For 8 sheets that contain selenium, the energy above the bulk, work function, layer spacing and mean nearest-neighbour distance were calculated in GPAW with PBE+D3(BJ). The results are tabulated here.

| crystal | form | energy above the bulk (J/m²) | work function (eV) | layer spacing (Å) | mean nearest-neighbour distance (Å) |
|---|---|---|---|---|---|
| MoSnSe3S | 2 layers | 0.484 | 5.34 | 6.0116 | 2.53 |
| NbSnSe2S2 | 2 layers | 0.455 | 5.52 | 5.7809 | 2.53 |
| HfTiSe2S2 | 3 layers | 0.491 | 5.50 | 5.8476 | 2.50 |
| PtSe2 | 5 layers | 0.739 | 4.79 | 4.8615 | 2.52 |
| VSe2 | 4 layers | 0.619 | 5.02 | 5.9930 | 2.47 |
| GeSe2 | 2 layers | 0.387 | 5.52 | 5.9527 | 2.57 |
| ZrHfSe6 | 2 layers | 0.451 | 5.20 | 9.2436 | 2.57 |
| ZrTiSe4 | 2 layers | 0.535 | 5.34 | 5.9902 | 2.59 |

Range of the energy above the bulk: from 0.387 J/m² for GeSe2 to 0.739 J/m² for PtSe2. A larger work function mostly goes with a lower energy above the bulk in this table. HfTiSe2S2 runs against this: its work function is larger than that of ZrHfSe6 (5.50 eV against 5.20 eV), yet its energy above the bulk is higher (0.491 J/m² against 0.451 J/m²).